Density, band gap and effective electron mass computed for crystals of space group R3m

VASP was used to calculate the density, band gap and effective electron mass of 9 crystals of space group R3m with PBE+D3(BJ), and the results were entered in the table. Mean atomic masses were taken from the composition given by each formula and were not part of the calculated results.

| crystal | density (g/cm³) | mean atomic mass (u) | band gap (eV) | electron mass (mₑ) |
|---|---|---|---|---|
| LiYPCl | 3.17 | 41 | 1.875 | 0.8 |
| InBi2SbSe6 | 6.97 | 113 | 0.317 | 0.2 |
| K4PbTeC | 2.97 | 72 | 0.901 | 1.6 |
| InBi2SbS6 | 5.83 | 85 | 0.626 | 0.2 |
| GePbAsP | 5.57 | 96 | 0.299 | 0.3 |
| LiInPBr | 4.25 | 58 | 0.797 | 0.4 |
| AgAuCl2O8 | 3.27 | 42 | 1.336 | 0.5 |
| In2PBr | 4.39 | 85 | 1.154 | 0.2 |
| YInSe2S | 5.12 | 79 | 1.326 | 0.6 |

The table showed a tendency for crystals of higher mean atomic mass to have a smaller band gap. An exception was In2PBr: its mean atomic mass of 85 u was higher than the 58 u of LiInPBr, yet its band gap, 1.154 eV, was larger than that of LiInPBr, 0.797 eV. LiYPCl showed the largest band gap in the table (1.875 eV), while the smallest band gap, 0.299 eV, was found for GePbAsP.

PBE+D3(BJ) usually gives band gaps smaller than those measured, and this was expected to apply here as well.